## Maximum atomic spin moment and maximum zone-centre phonon frequency without LO shift of crystals that contain chromium

Calculations with rVV10 in the unnamed code were carried out for 12 crystals that contain chromium, and the resulting maximum atomic spin moment and maximum zone-centre phonon frequency without LO shift are collected in the table.

| crystal | structure | max. spin moment of an atom (μB) | max. phonon at Γ, no LO shift (cm⁻¹) |
|---|---|---|---|
| CrSBr | Pmmn | 2.695 | 341.1 |
| CrPtS4 | P2/m | 2.353 | 317.4 |
| Cr2SiGeSe6 | R3 | 2.841 | 428.8 |
| Cr2SiGeS6 | R3 | 2.689 | 488.3 |
| Cr2SiGeTe6 | R3 | 2.997 | 381.4 |
| CrI3 | R-3 | 2.927 | 235.8 |
| CrCl3 | P3_212 | 2.636 | 368.5 |
| CrBr3 | R-3 | 2.767 | 283.3 |
| CrSe2 | P-3m1 | 2.418 | 245.1 |
| CrS2 | P-3m1 | 2.199 | 322.3 |
| CrTe2 | P-3m1 | 2.670 | 217.5 |
| CrBr2 | C2/m | 3.487 | 256.1 |

In terms of maximum zone-centre phonon frequency without LO shift, Cr2SiGeS6 comes out on top with 488.3 cm⁻¹, and CrTe2 at the bottom with 217.5 cm⁻¹. In this set of crystals, maximum atomic spin moment and maximum zone-centre phonon frequency without LO shift do not appear to be related in any clear way. Although the maximum atomic spin moment is nearly equal for CrSBr (2.695 μB) and Cr2SiGeS6 (2.689 μB), their maximum zone-centre phonon frequency without LO shift differs clearly: 341.1 cm⁻¹ against 488.3 cm⁻¹.